We report here the mean nearest-neighbour distance, band gap and density of 13 crystals of space group Cm. Each value comes from an LDA calculation run in CP2K 2026.2.

```
crystal	mean nearest-neighbour distance (Å)	band gap (eV)	density (g/cm³)
MgCdS2	2.458	1.83	3.6
Al5CoCu	2.480	0.00	4.5
Si7Ge	2.333	0.31	2.8
MgCdTeS	2.548	1.08	4.4
Sc2TiSiO7	1.761	4.16	3.5
InCuI3Br	2.716	0.00	5.8
Zn3Al3SbAs2Se3	2.430	0.94	4.7
CdHg4Te4S	2.686	0.00	7.6
Si3C	1.939	0.00	2.7
In2AsP	2.552	0.00	5.3
AlGa3P4	2.339	1.35	3.8
Cd6Te5Se	2.734	0.48	5.9
ZnHg3Te2SeS	2.544	0.00	7.6
```

Of all entries, Sc2TiSiO7 shows the smallest mean nearest-neighbour distance, 1.761 Å, and Cd6Te5Se the largest, 2.734 Å. When the crystals are compared pairwise, the one with the higher density mostly has the larger mean nearest-neighbour distance too. Not every pair follows the rule. For ZnHg3Te2SeS the density is 7.6 g/cm³ and for InCuI3Br it is 5.8 g/cm³, yet the mean nearest-neighbour distance of ZnHg3Te2SeS (2.544 Å) is smaller than that of InCuI3Br (2.716 Å).

The densities here are likely slightly too high, because LDA usually gives volumes slightly smaller than measured.